# Lattice parameter b, density and lattice parameter a of crystals of space group P-1 that contain molybdenum

The following table gives calculated values for the lattice parameter b, density and lattice parameter a of 6 crystals of space group P-1 that contain molybdenum. All values come from PBEsol calculations performed in the unnamed code.

```
crystal     b (Å)  density (g/cm³)  a (Å)
Cr2WMoSi8   6.257              6.7   4.42
TiV2MoO8    5.435              5.1   4.63
TiVMo2O8    5.499              5.5   4.73
TaW12Mo     5.238             18.7   5.23
TiTa8NbMo2  5.382             14.4   5.38
LiGaMo2O8   7.156              4.2   6.72
```

The lattice parameter a ranges from 4.42 Å for Cr2WMoSi8 to 6.72 Å for LiGaMo2O8. Within this set, the density does not follow the lattice parameter a in any recognizable way.